# Maximum shift of a host atom and outward shift of the neighbours of point defects in crystals that contain silicon

The table below lists the maximum shift of a host atom and outward shift of the neighbours of 10 point defects in crystals that contain silicon, all calculated with Tersoff in LAMMPS 22 Jul 2025.

```
crystal  crystal structure                                                       defect  max. shift of a host atom (Å)  mean outward shift of neighbours (Å)
SiGe                  P3m1                   Si vacancy (site 2 of 6), cell of 47 atoms                            0.1                                  0.12
Si6Ge                  R3m                  Si vacancy (site 1 of 12), cell of 41 atoms                            0.3                                  0.15
Si13Ge                 R3m                  Si vacancy (site 6 of 13), cell of 41 atoms                            1.2                                 -0.46
SiGe3                   Cm                   Ge vacancy (site 9 of 9), cell of 35 atoms                            0.2                                  0.18
Si7Ge5                  Cm                   Si vacancy (site 2 of 7), cell of 35 atoms                            0.3                                  0.19
Si3C                  P3m1                   Si vacancy (next to 1 C), cell of 35 atoms                            0.5                                  0.45
SiGe7                 P3m1                   Ge vacancy (site 3 of 7), cell of 71 atoms                            0.2                                  0.12
Si9Ge                 Imm2                   Si vacancy (site 5 of 5), cell of 29 atoms                            0.2                                  0.17
Si4Ge                  R3m                   Si vacancy (site 4 of 8), cell of 39 atoms                            1.2                                 -0.45
SiGe2                 C2/m  Ge-on-Si antisite (next to 2 Ge and 2 Si), cell of 36 atoms                            0.0                                  0.03
```

Comparing the maximum shift of a host atom with the outward shift of the neighbours row by row, no consistent pattern shows up. The Si vacancy in Si3C has the largest outward shift of the neighbours in the table at 0.45 Å, while the Si vacancy in Si13Ge has the smallest at -0.46 Å.